Calculated data: volume per atom and density of 6 crystals of space group Immm. Method: PBE+D3(BJ). Program: GPAW. Unlike the other columns, the mean atomic mass is derived from the formula.

| crystal | volume per atom (Å³) | density (g/cm³) | mean atomic mass (u) |
|---|---|---|---|
| Ag5I2F3 | 19.3 | 7.303 | 85 |
| PdAsSe | 17.9 | 8.041 | 87 |
| IrP4 | 14.9 | 7.052 | 63 |
| YF3 | 14.9 | 4.078 | 36 |
| RhP4 | 14.6 | 5.142 | 45 |
| CoP4 | 14.0 | 4.339 | 37 |

The volume per atom of Ag5I2F3 is 19.3 Å³, the largest here. The volume per atom of CoP4 is 14.0 Å³, the smallest here. The volume per atom follows the density in most cases. A higher density tends to mean a larger volume per atom. RhP4 goes against this: its density is higher than that of YF3 (5.142 g/cm³ against 4.078 g/cm³), yet its volume per atom is smaller (14.6 Å³ against 14.9 Å³). The density follows from two numbers: mean atomic mass (u) and volume per atom (Å³). Divide the first by the second and multiply by 1.6605 for g/cm³. Split the table by whether the crystals contain phosphorus. The 3 that do have a mean volume per atom of 14.5 Å³. The others average 17.4 Å³. For CoP4 14.0 Å³, RhP4 14.6 Å³, IrP4 14.9 Å³, only one element differs, going down its group. Each step raises the volume per atom.